**Shear modulus and density of crystals that contain europium**

13 crystals that contain europium with their shear modulus and density, calculated with PET-OMat-S in UPET 0.3.1.

```
crystal     structure  shear modulus (GPa)  density (g/cm³)
CaEuAl8          Cmmm                21.75             3.19
SrEuAl8          Cmmm                25.19             3.47
BaEuAl8          Cmmm                27.04             3.72
LaEuAl8          Cmmm                26.78             3.95
LaEuV2O8        I-4m2                37.25             4.74
SrEuSi3Ge        Imm2                31.62             4.84
SrEuSi2Ge2       Imm2                21.48             5.20
SrEuSiGe3        Imm2                22.28             5.54
EuMnO2           R-3m                42.24             7.12
EuGaNi2Si        I4mm                32.29             7.36
KEuAu2As2       P-3m1                19.58             7.76
KEuPt2As2       P-3m1                17.13             8.11
Eu2MnCrBi4       Imm2                22.69             8.93
```

Density shows no clear dependence on shear modulus among these crystals. Going down the group in CaEuAl8 21.75 GPa, SrEuAl8 25.19 GPa, BaEuAl8 27.04 GPa, shear modulus rises at every step.

SrEuSiGe3 and Eu2MnCrBi4 have nearly the same shear modulus (22.28 GPa, 22.69 GPa) but clearly different density (5.54 g/cm³, 8.93 g/cm³). Shear modulus ranges from 17.13 GPa for KEuPt2As2 to 42.24 GPa for EuMnO2.